Listed below are the effective hole mass and volume per atom of 6 crystals of space group R3m that contain nitrogen, each of them calculated at the r2SCAN level with VASP.

```
crystal     hole mass (mₑ)  volume per atom (Å³)
YSc2In2N5            0.432                12.576
AlIn4N5              0.138                14.574
ScB4N5               0.709                 7.239
Sc4Al3N7             0.456                10.083
Al2Ga2InN5           0.677                11.812
Al2Ga3N5             0.578                11.026
```

Of all the crystals listed, AlIn4N5 shows the largest volume per atom (14.574 Å³), while the smallest volume per atom belongs to ScB4N5 (7.239 Å³). Broadly speaking, the volume per atom falls as the effective hole mass rises in this set, so that crystals with a larger effective hole mass mostly show a smaller volume per atom. An exception can be seen in Al2Ga2InN5 compared with Sc4Al3N7, since Al2Ga2InN5 has a larger effective hole mass (0.677 mₑ as opposed to 0.456 mₑ) but a larger volume per atom (11.812 Å³ as opposed to 10.083 Å³). Taken as a group, the 3 crystals that contain indium show a mean volume per atom of 12.987 Å³, compared with 9.449 Å³ for the others.